This page collects 13 crystals of space group R3 that contain oxygen together with their elastic constant C13, lattice parameter a, elastic constant C33 and elastic constant C12, which we calculated with LDA using the unnamed code. Not every crystal here is necessarily one that can be made. Calculations of this kind do not settle that question, and some entries exist only on paper.

| crystal | C13 (GPa) | a (Å) | C33 (GPa) | C12 (GPa) |
|---|---|---|---|---|
| Na2Li2TaNb3O12 | 77 | 5.27 | 233.76 | 60.3 |
| NaLiTaNbO6 | 78 | 5.27 | 239.50 | 57.0 |
| Na2Li2Ta3NbO12 | 83 | 5.27 | 249.15 | 56.4 |
| KNaTaNbO6 | 85 | 5.54 | 254.83 | 80.8 |
| YAl3O6 | 107 | 4.98 | 330.89 | 169.7 |
| YScAl2O6 | 124 | 5.14 | 267.53 | 163.0 |
| YSc2AlO6 | 126 | 5.25 | 264.47 | 170.0 |
| AlGa2InO6 | 127 | 5.02 | 329.09 | 176.8 |
| Sc2AlInO6 | 127 | 5.16 | 277.61 | 167.8 |
| ScGaIn2O6 | 131 | 5.28 | 257.47 | 171.7 |
| ScAl2GaO6 | 133 | 4.91 | 364.81 | 180.8 |
| ScAlGa2O6 | 140 | 4.97 | 348.78 | 184.2 |
| NaTaNbCuO6 | 144 | 5.25 | 262.02 | 169.1 |

- On the whole, the elastic constant C33 runs against the lattice parameter a: where the lattice parameter a is larger, the elastic constant C33 tends to be lower.
- The tendency does not hold for KNaTaNbO6 and Na2Li2TaNb3O12. Although the lattice parameter a of KNaTaNbO6 is larger (5.54 Å against 5.27 Å), its elastic constant C33 is higher than that of Na2Li2TaNb3O12 (254.83 GPa against 233.76 GPa).
- The lattice parameter a ranges from 4.91 Å for ScAl2GaO6 up to 5.54 Å for KNaTaNbO6.
- For the 7 crystals that contain aluminium, the lattice parameter a averages 5.06 Å, whereas the other crystals come to 5.31 Å on average.